Here are 12 crystals that contain manganese with their net spin moments per atom. The values were calculated with r2SCAN, using VASP 6.6.1. For the crystal structures, a relaxation with another method, PBE, was done first. The mean atomic mass is fixed by the formula, so it is not something the calculations produced.

| crystal | net moment per atom (μB) | mean atomic mass (u) |
|---|---|---|
| MnSe2O6 (P2_1/c) | 0.331 | 34 |
| Y2MnCrO6 (P-6m2) | 0.700 | 38 |
| Mn4GeS8 (F-43m) | 0.980 | 42 |
| MnFeNi2 (I4/mmm) | 2.057 | 57 |
| MnFeNi2Ge2 (P-3m1) | 1.071 | 62 |
| Mn3CrGe4 (R3) | 1.149 | 63 |
| Mn3IrC (P-4m2) | 0.000 | 74 |
| MnCoSb2As2 (Pm) | 0.411 | 85 |
| Mn2BiBr (P-6m2) | 0.000 | 100 |
| ZrMnOsMo (I-4m2) | 0.000 | 108 |
| Mn2BiI (P-6m2) | 0.000 | 111 |
| MnHg (CsCl type) | 0.000 | 128 |

There is a tendency for a higher mean atomic mass to go with a smaller net spin moment per atom. It is a tendency, not a strict rule. Compare Mn3CrGe4 with MnSe2O6: the mean atomic mass is 63 u for Mn3CrGe4 and 34 u for MnSe2O6, so Mn3CrGe4 has the higher mean atomic mass. Even so, its net spin moment per atom of 1.149 μB is larger than the 0.331 μB of MnSe2O6. Averaged over the 3 crystals that contain germanium, the net spin moment per atom is 1.067 μB. For the remaining crystals the mean is 0.389 μB.